### Table of density, volume per atom and minimum direct gap for crystals that contain cobalt

Here are 18 crystals that contain cobalt with their density, volume per atom and minimum direct gap. Every value comes from a PBEsol calculation run in GPAW 26.7.0.

| crystal | structure | density (g/cm³) | volume per atom (Å³) | minimum direct gap (eV) |
|---|---|---|---|---|
| Co3O4 | Fd-3m | 6.2 | 9.175 | 0.185 |
| YCoO3 | R-3c | 6.5 | 9.979 | 0.300 |
| CoF2 | P4_2/mnm | 4.7 | 11.421 | 0.320 |
| CaZrCo2O6 | R32 | 5.9 | 9.648 | 0.325 |
| CoNiF4 | P2_1/c | 4.8 | 11.155 | 0.421 |
| CoCuO2 | R-3m | 6.6 | 9.756 | 0.600 |
| ZnCo2S4 | spinel | 4.8 | 15.292 | 0.655 |
| LaCo3B4O12 | R32 | 5.0 | 9.227 | 0.710 |
| CoSbS | P2_13 | 7.4 | 15.895 | 0.737 |
| MgCo2O4 | spinel | 5.2 | 9.460 | 0.797 |
| NaCoO2 | R-3m | 5.1 | 9.343 | 0.930 |
| CoAsS | Pca2_1 | 6.6 | 13.921 | 1.042 |
| CoAsS | P2_13 | 6.6 | 13.909 | 1.144 |
| NbCoSi | half-Heusler | 6.9 | 14.448 | 1.161 |
| Zr4Co4BiSb3 | P-43m | 8.8 | 18.424 | 1.245 |
| Zr4Co4Sb3As | P-43m | 8.2 | 17.644 | 1.333 |
| ScCoTe | half-Heusler | 7.2 | 17.725 | 1.335 |
| NbCoSn | half-Heusler | 8.8 | 17.037 | 1.337 |

There is a clear tendency here for a larger minimum direct gap to come with a higher density. Compare ZnCo2S4 with Co3O4. ZnCo2S4 has a larger minimum direct gap, 0.655 eV against 0.185 eV, and still its density, at 4.8 g/cm³, is lower than that of Co3O4, at 6.2 g/cm³.

Keep in mind that some of these crystals exist only on paper, and calculations like these cannot show whether all of them can be made.